I ran WC calculations in GPAW for 9 crystals of space group R-3, and the table collects the resulting band gap and volume per atom.

| crystal | band gap (eV) | volume per atom (Å³) |
|---|---|---|
| LiBiBr6 | 0.00 | 28.8 |
| PdSnBr6 | 0.00 | 27.8 |
| Si | 0.00 | 17.8 |
| PdSnF6 | 0.00 | 15.8 |
| HfZnO3 | 3.89 | 11.5 |
| ZnSnO3 | 1.47 | 11.4 |
| LiNbO3 | 4.04 | 11.1 |
| Li8PbO6 | 2.54 | 9.4 |
| Li8HfO6 | 5.33 | 9.0 |

In most cases, a crystal whose volume per atom is larger has a band gap that is smaller. HfZnO3 goes against this. Its volume per atom is larger than that of ZnSnO3 (11.5 Å³ against 11.4 Å³), yet its band gap is larger (3.89 eV against 1.47 eV). The 5 crystals that contain oxygen have a mean band gap of 3.45 eV, while the rest average 0.00 eV.